Computed effective hole mass, minimum direct gap and volume per atom for a set of crystals of space group P3m1 that contain tellurium

The following table contains the calculated effective hole mass, minimum direct gap and volume per atom for 13 crystals of space group P3m1 that contain tellurium. All values were obtained with LDA in GPAW. The densities from LDA are typically slightly high, because the volumes it gives are slightly smaller than measured.

| crystal | hole mass (mₑ) | minimum direct gap (eV) | volume per atom (Å³) |
|---|---|---|---|
| MgZn2Te3 | 0.227 | 1.4 | 28.4 |
| Mo2Te3Se | 1.906 | 1.0 | 22.6 |
| Zn5HgTe6 | 0.191 | 0.5 | 27.7 |
| MgZnCd2Te4 | 0.224 | 1.0 | 31.0 |
| Mg6Te2SeS3 | 0.482 | 1.3 | 25.5 |
| ZnCdTe2 | 0.183 | 0.8 | 29.5 |
| WMoTeS3 | 0.876 | 1.3 | 18.5 |
| W2Te2SeS | 0.832 | 1.2 | 21.0 |
| Mg3TeS2 | 0.431 | 1.2 | 24.9 |
| MgCd2Te3 | 0.204 | 1.1 | 32.4 |
| ZnBeCdTe3 | 0.247 | 1.2 | 26.8 |
| CdPbTe2 | 0.409 | 1.3 | 37.6 |
| MgZnTe2 | 0.287 | 1.3 | 29.4 |

The volume per atom ranged from 18.5 Å³ for WMoTeS3 to 37.6 Å³ for CdPbTe2. On the whole, the volume per atom and the effective hole mass moved in opposite directions: crystals whose volume per atom was larger mostly had a smaller effective hole mass. For CdPbTe2 and Zn5HgTe6, the relation was reversed: CdPbTe2 had the larger volume per atom (37.6 Å³, compared with 27.7 Å³), yet its effective hole mass (0.409 mₑ) was larger than that of Zn5HgTe6 (0.191 mₑ). Averaged over the 4 crystals that contain sulfur, the volume per atom was 22.5 Å³, whereas the average over the rest was 29.5 Å³.